**Table of formation energy, mean nearest-neighbour distance and density for crystals that contain palladium**

Listed below are the formation energy, mean nearest-neighbour distance and density of 10 crystals that contain palladium, each computed at the PBEsol level with the unnamed code.

\begin{tabular}{lrrr}
\hline
crystal & formation energy (eV/atom) & mean nearest-neighbour distance (Å) & density (g/cm³) \\
\hline
MnInAgPd (F-43m) & -0.11 & 2.770 & 9.749 \\
In8CoCuPd2 (I4/mmm) & -0.20 & 2.671 & 8.448 \\
AgAuPd2Sn (P3m1) & -0.19 & 2.668 & 11.490 \\
InCuPd2 (P3m1) & -0.01 & 2.657 & 10.488 \\
InCuPd2 (P-6m2) & -0.13 & 2.625 & 10.432 \\
ZrPd6Si3Ge3 (P-6m2) & -0.46 & 2.509 & 8.524 \\
PdPtSiGe (P2\_1/m) & -0.60 & 2.446 & 10.843 \\
Ti4Ni3PdSi4 (Pm) & -0.91 & 2.393 & 6.138 \\
PdIrO2 (R-3m) & -0.38 & 2.005 & 11.101 \\
CoPdO2 (R-3m) & -0.91 & 1.909 & 8.127 \\
\hline
\end{tabular}

A tendency was seen for the mean nearest-neighbour distance to be larger in crystals with a higher formation energy. The trend was broken by InCuPd2 (P3m1) and In8CoCuPd2: although the formation energy was higher for InCuPd2 (P3m1) (-0.01 eV/atom) than for In8CoCuPd2 (-0.20 eV/atom), the mean nearest-neighbour distance of InCuPd2 (P3m1) was smaller, at 2.657 Å against 2.671 Å.